Calculated with PBE in GPAW, the density of states near the Fermi level and work function of 8 films that contain aluminium are collected in the table below.

```
crystal         crystal structure                     film  DOS within 0.2 eV of the Fermi level (states/eV per atom)  work function (eV)
ZnAl2Ni(100)               P2_1/m                   12.4 Å                                                       0.38                 4.1
Al5Co2(100)                  C2/m                    8.4 Å                                                       0.42                 4.4
Al3Ir(11-20)             P6_3/mmc                    6.4 Å                                                       0.35                 4.5
Al3GaPt4(001)                   –  10 Å, Ga at the surface                                                       0.28                 4.6
Al3Pt2(10-10)               P-3m1                    3.7 Å                                                       0.55                 4.6
Al2CuRu(110)                 Cmme                    4.3 Å                                                       0.52                 4.6
TaAlRu2(110)               P4/mmm                    8.8 Å                                                       0.59                 4.7
ScAl2P3(11-20)              P-6m2                    7.3 Å                                                       0.27                 4.8
```

The highest density of states near the Fermi level in the table belongs to TaAlRu2(110) (0.59 states/eV per atom), the lowest to ScAl2P3(11-20) (0.27 states/eV per atom). Sorting by density of states near the Fermi level does not bring the work functions into any recognisable pattern.